The table lists the work function and density of states near the Fermi level of 9 films that contain zirconium, calculated with LDA in GPAW 26.7.0. Relaxation of the structures was done separately, with PBEsol.

| crystal | crystal structure | film | work function (eV) | DOS within 0.2 eV of the Fermi level (states/eV per atom) |
|---|---|---|---|---|
| ZrHfAu(001) | – | 12 Å, Zr at the surface | 4.22 | 1.2 |
| Sc3Zr3Al2(111) | – | 10 Å, Zr at the surface | 4.24 | 1.4 |
| LiZrSiAs(100) | P4/nmm | 7.3 Å | 4.17 | 0.5 |
| ZrGaH3(001) | Cmcm | 5.5 Å | 4.49 | 0.3 |
| Zr5Hf3Al2(11-20) | – | 8 Å, Al at the surface | 3.71 | 1.3 |
| ZrTiSi2Ge2(100) | C2 | 10.9 Å | 4.28 | 0.5 |
| Lu2ZrB6(11-20) | – | 10 Å, Zr at the surface | 4.11 | 0.4 |
| Zr2Si(101) | I4/mcm | 10.3 Å | 3.59 | 0.8 |
| ZrAg(001) | P4/nmm | 6.5 Å | 4.17 | 2.1 |

The largest work function in the table belongs to ZrGaH3(001), 4.49 eV, the smallest to Zr2Si(101), 3.59 eV. In this table, density of states near the Fermi level and work function show no clear relation.